### Calculated Young's modulus and transverse speed of sound for crystals that contain tantalum

For 12 crystals that contain tantalum, the table gives Young's modulus and transverse speed of sound. Everything in it was computed with MACE-MPA-0 in MACE.

\begin{tabular}{lrrr}
\hline
crystal & structure & Young's modulus (GPa) & transverse speed of sound (km/s) \\
\hline
Y2TaNbO8 & Pnc2 & 139.9 & 2.9 \\
Mg2TaSb3O12 & Cmm2 & 233.5 & 3.9 \\
Ti2TaN3 & P-6m2 & 349.8 & 3.9 \\
Ta3Nb4VC8 & Cm & 219.9 & 2.9 \\
TaNbAl2O8 & P2 & 224.3 & 3.8 \\
TaNbAl2O8 & Immm & 270.4 & 4.2 \\
TaCoNi3Ge & P3m1 & 165.2 & 2.3 \\
TaCrCo & P3m1 & 159.7 & 2.2 \\
Ta3W2N5 & Amm2 & 398.0 & 3.1 \\
ZrTa2N3 & C2/m & 182.2 & 2.3 \\
Na3TaS4 & P-43m & 7.0 & 1.2 \\
Ta2V2CN3 & Fmm2 & 309.4 & 3.3 \\
\hline
\end{tabular}

There is a general tendency for the transverse speed of sound to be higher where the Young's modulus is higher, with some exceptions. One exception is Ta3W2N5 compared with Mg2TaSb3O12: the Young's modulus of Ta3W2N5 is higher (398.0 GPa against 233.5 GPa), but its transverse speed of sound is lower, at 3.1 km/s against 3.9 km/s.

TaCoNi3Ge also goes against the trend when compared with Y2TaNbO8. Its Young's modulus is higher at 165.2 GPa against 139.9 GPa, while its transverse speed of sound is lower at 2.3 km/s against 2.9 km/s. Of all the crystals listed, TaNbAl2O8 (Immm) has the highest transverse speed of sound and Na3TaS4 the lowest transverse speed of sound: 4.2 km/s and 1.2 km/s, respectively.

One caveat: these calculations say nothing about whether every crystal here can be made, and some are purely hypothetical.